This table gathers calculated change in volume per atom and maximum gap near the Fermi level for 7 point defects in crystals that contain aluminium. The calculations were done in CP2K with PBE+D3(BJ).

| crystal | crystal structure | defect | change in volume (%) | max. gap near the Fermi level (eV) |
|---|---|---|---|---|
| AlInAs2 | P-4m2 | 12.5% Cd, +2.4% biaxial strain in the (001) plane | 0.1 | 0.58 |
| Al2B3As5 | C2 | 11.1% Ge | 3.3 | 0.86 |
| Al2GaSb2As | P3m1 | Te-doped, cell of 24 atoms | 1.0 | 0.26 |
| Al3AsP2 | C222 | 12.5% Se | 0.6 | 1.26 |
| Al4AsP3 | R3m | Sb-doped, cell of 32 atoms | 1.6 | 0.82 |
| Al2SbAs | P-4m2 | Ge-doped, cell of 32 atoms | 0.7 | 0.38 |
| AlInP2 | R3m | 14.3% Sn | 2.4 | 1.07 |

Knowing the maximum gap near the Fermi level of a crystal here tells us little about its change in volume per atom. If we split the table, the 3 crystals that contain phosphorus come to a mean maximum gap near the Fermi level of 1.05 eV, compared with 0.52 eV for the others.